For 16 crystals of two elements, the density and formation energy listed in the table are results of calculations carried out with VASP at the PBE+SOC level. The column of mean atomic masses derives from the formulas and not from the calculations.

| crystal | structure | mean atomic mass (u) | density (g/cm³) | formation energy (eV/atom) |
|---|---|---|---|---|
| AgW3 | Cu3Au type | 164.8 | 17.083 | 0.550 |
| TiW3 | Ama2 | 149.8 | 15.366 | 0.059 |
| In2Au | antifluorite | 142.2 | 9.537 | −0.250 |
| In2Pt | antifluorite | 141.6 | 10.412 | −0.448 |
| InSb | zinc blende | 118.3 | 5.371 | −0.124 |
| WP | WC type | 107.4 | 12.213 | −0.373 |
| AgMo3 | Cu3Au type | 98.9 | 10.328 | 0.412 |
| WN | WC type | 98.9 | 15.939 | −0.080 |
| WC | WC type | 97.9 | 15.505 | −0.180 |
| Nb3Ag | Cu3Au type | 96.6 | 8.874 | 0.245 |
| HfN | rock salt | 96.2 | 13.710 | −1.738 |
| TiRu | CsCl type | 74.5 | 8.458 | −0.738 |
| AlSb | zinc blende | 74.4 | 4.079 | −0.162 |
| SiGe | zinc blende | 50.4 | 3.781 | 0.038 |
| SiGe | NiAs type | 50.4 | 4.539 | 0.352 |
| TiN | rock salt | 30.9 | 5.347 | −1.724 |

HfN has the lowest formation energy in the table, −1.738 eV/atom, whereas that of AgW3, 0.550 eV/atom, is the highest. No consistent connection between the formation energy and the mean atomic mass emerges from these data. A mean formation energy of −1.181 eV/atom is found for the 3 crystals that contain nitrogen, whereas the others reach an average of −0.048 eV/atom. Although the formation energies of HfN (−1.738 eV/atom) and TiN (−1.724 eV/atom) are almost equal, their mean atomic masses differ markedly, at 96.2 u and 30.9 u.